## Calculated formation energy, density and mean nearest-neighbour distance across crystals that contain nitrogen

The table below collects the calculated formation energy, density and mean nearest-neighbour distance of 10 crystals that contain nitrogen, obtained with PBE in VASP 6.6.1. The mean atomic mass is given by the chemical formula alone and was not calculated.

| crystal | structure | formation energy (eV/atom) | density (g/cm³) | mean nearest-neighbour distance (Å) | mean atomic mass (u) |
|---|---|---|---|---|---|
| TiVCN | P4/mmm | −0.9860 | 5.51 | 2.089 | 31.21 |
| In4As2PN | P1 | −0.0442 | 5.45 | 2.414 | 81.76 |
| Ta4Nb2CN5 | Pm | −1.0572 | 11.77 | 2.093 | 82.64 |
| Sc2CuSiN4 | P-6m2 | −0.6889 | 4.18 | 1.959 | 29.70 |
| ScIn2N3 | Cmc2_1 | −0.4838 | 5.63 | 2.134 | 52.77 |
| HfNb3N4 | Pm-3m | −1.1928 | 9.68 | 2.224 | 64.15 |
| LaHfNO2 | Pmma | −2.7501 | 8.46 | 2.159 | 72.68 |
| HfTaCN | R3m | −1.1438 | 13.87 | 2.238 | 96.36 |
| ScAlGa2N4 | Cmm2 | −0.7247 | 5.57 | 2.067 | 33.43 |
| Zr2HfN3 | Immm | −1.7662 | 9.31 | 2.268 | 67.16 |

Between LaHfNO2 and In4As2PN lies the full spread in formation energy, from −2.7501 eV/atom to −0.0442 eV/atom. As a rule, the formation energy tends to be lower where the density is higher.

For Ta4Nb2CN5, the density of 11.77 g/cm³ exceeds the 8.46 g/cm³ of LaHfNO2, yet its formation energy is higher, −1.0572 eV/atom against −2.7501 eV/atom, contrary to the trend. On average, the formation energy is −1.7132 eV/atom for the 4 crystals that contain hafnium, against −0.6641 eV/atom for the rest.